Table of effective electron mass and lattice parameter a for crystals of space group Cmmm

For 8 crystals of space group Cmmm, the effective electron mass and lattice parameter a were calculated with LAK. The calculations were run in VASP, and the results are collected in the table.

```
crystal,electron mass (mₑ),a (Å)
Bi4TeSO4,0.19,5.6150
ScSbO4,0.37,6.6387
ScAsO4,0.37,6.4143
HfGeO4,0.38,6.5053
Hf3GeO8,0.54,7.1067
YNbO4,0.94,6.9488
TiSiO4,0.95,6.2442
Ba3Ti2SnO9,2.27,5.7646
```

The effective electron mass of Ba3Ti2SnO9, 2.27 mₑ, is the largest value in the table. At the other end, 0.19 mₑ is obtained for Bi4TeSO4. Between lattice parameter a and effective electron mass, no clear connection can be made out for these crystals.